Comparison of surface energy and band gap across films that contain beryllium

The following values of surface energy and band gap were computed for 8 films that contain beryllium. All calculations were performed with LDA in VASP.

```
crystal,crystal structure,film,surface energy (J/m²),band gap (eV)
Be2Cd2HgTe5(11-20),R3m,4.3 Å,0.3,2.099
LiBeAs(001),P4/nmm,18.2 Å,0.4,1.023
BeSnAs2(11-20),R3m,3.9 Å,0.7,0.703
BeSe(110),zinc blende,5.4 Å,0.8,1.627
CaBe2As2(11-20),P-3m1,11.4 Å,0.9,0.967
BeGeAs2(11-20),R3m,5.7 Å,1.0,0.000
CaBe2Ge2(100),P4/nmm,7.9 Å,1.1,0.000
Be3Cu(001),C2/m,6.4 Å,2.4,0.000
```

The highest surface energy in the table is found for Be3Cu(001), at 2.4 J/m², and the lowest surface energy for Be2Cd2HgTe5(11-20), at 0.3 J/m². The surface energy and the band gap are seen to move in opposite directions in most cases, so that crystals with a higher surface energy tend to show a smaller band gap. Exceptions do occur. For BeSe(110), a surface energy of 0.8 J/m² is found together with a band gap of 1.627 eV, and for LiBeAs(001), a surface energy of 0.4 J/m² together with a band gap of 1.023 eV. Thus BeSe(110) has the higher surface energy, but its band gap is larger.